**Crystals of space group R-3m: density of states near the Fermi level and net spin moment per atom**

Given below are density of states near the Fermi level and net spin moment per atom of 13 crystals of space group R-3m, as calculated with LDA using VASP. The geometries used here come from an earlier relaxation with PBE.

| crystal | DOS within 0.2 eV of the Fermi level (states/eV per atom) | net moment per atom (μB) |
|---|---|---|
| Co3Cu3Sn2 | 0.9 | 0.342 |
| Ni3Pt | 1.8 | 0.527 |
| FeAg | 1.0 | 1.378 |
| MnCoS2 | 0.8 | 1.124 |
| AlCo | 1.0 | 0.229 |
| Mn2HgIr4Ge | 0.6 | 1.009 |
| Ni3Sn | 1.5 | 0.222 |
| Al2CoB6 | 0.5 | 0.162 |
| Y4MgScFe2 | 1.6 | 0.239 |
| MnAl2B6 | 0.4 | 0.106 |
| Ni3Ru | 1.8 | 0.206 |
| Al2FeB6 | 0.2 | 0.219 |
| FeNi3 | 1.3 | 1.060 |

The density of states near the Fermi level and the net spin moment per atom vary independently of each other in this set, as far as can be seen.